Computed volume per atom, formation energy and band gap for crystals of space group I-43m

For 10 crystals of space group I-43m we calculated the volume per atom, formation energy and band gap with PBEsol, using VASP. The results are collected in the table below.

| crystal | volume per atom (Å³) | formation energy (eV/atom) | band gap (eV) |
|---|---|---|---|
| Na3AsSe4 | 24.2 | −0.676 | 0.38 |
| Na3SbSe4 | 25.3 | −0.704 | 0.86 |
| Li11Co2 | 15.8 | 0.236 | 0.00 |
| K3SbO4 | 18.5 | −1.560 | 2.68 |
| Na3BiSe4 | 25.7 | −0.610 | 0.00 |
| GaIn3P4 | 19.3 | 0.142 | 0.00 |
| Eu3In4Pt4 | 24.1 | −0.627 | 0.00 |
| Zn11Co2 | 13.1 | −0.101 | 0.00 |
| Na3PSe4 | 23.7 | −0.740 | 0.98 |
| Na3SbTe4 | 30.8 | −0.481 | 0.00 |

The volume per atom spans a range from 13.1 Å³ for Zn11Co2 up to 30.8 Å³ for Na3SbTe4. No clear trend links volume per atom to formation energy in this set of crystals.